Calculated surface energy and mean nearest-neighbour distance of 8 films that contain nickel are given below. Method: MACE-MPA-0. Program: MACE 0.3.16.

```
crystal        crystal structure    film  surface energy (J/m²)  mean nearest-neighbour distance (Å)
ZnNiS4(010)               P2_1/c   5.7 Å                   0.22                               2.1974
NiPdSi2(010)              Pmn2_1  16.1 Å                   1.54                               2.3530
ZnAl4Ni(100)                I422  12.1 Å                   0.99                               2.4811
NiPtGe2(010)              Pmc2_1   6.0 Å                   1.33                               2.3987
VNi2(100)                   Immm   7.5 Å                   2.65                               2.4249
HfNi2Si2(100)             I4/mmm   7.4 Å                   2.05                               2.3498
CoNiCu(110)                 I4mm   7.0 Å                   2.04                               2.4306
NiPdGe2(010)              P2_1/m   3.6 Å                   0.89                               2.3806
```

The surface energy of VNi2(100), 2.65 J/m², is the highest in the table. That of ZnNiS4(010), 0.22 J/m², is the lowest. The data show no clear dependence of mean nearest-neighbour distance on surface energy.